## Formation energy and mean nearest-neighbour distance for a set of crystals of space group P6_3/mmc

The following values of formation energy and mean nearest-neighbour distance were calculated for 16 crystals of space group P6_3/mmc with r2SCAN, using VASP 6.6.1.

```
crystal   formation energy (eV/atom)  mean nearest-neighbour distance (Å)
Hf2SN2                        -2.079                                 2.25
Zr3CN2                        -1.589                                 2.30
ScAs                          -1.397                                 2.68
MgVN2                         -1.205                                 2.07
ThRh2                         -0.844                                 2.80
Zr3Al3C5                      -0.757                                 2.14
SrAlSn                        -0.532                                 2.95
Nb4Al3C6                      -0.494                                 2.10
ZrOs2                         -0.454                                 2.71
ScOs2                         -0.450                                 2.69
Al3Co                         -0.389                                 2.41
Rb3Bi                         -0.385                                 3.74
NaBeSb                        -0.296                                 2.71
LiB                           -0.228                                 1.93
Mo2AlC                        -0.204                                 2.28
Ga2Mo                          0.264                                 2.52
```

Sorting by the mean nearest-neighbour distance does not bring the formation energy into any recognizable order. The formation energy ranges from -2.079 eV/atom for Hf2SN2 to 0.264 eV/atom for Ga2Mo.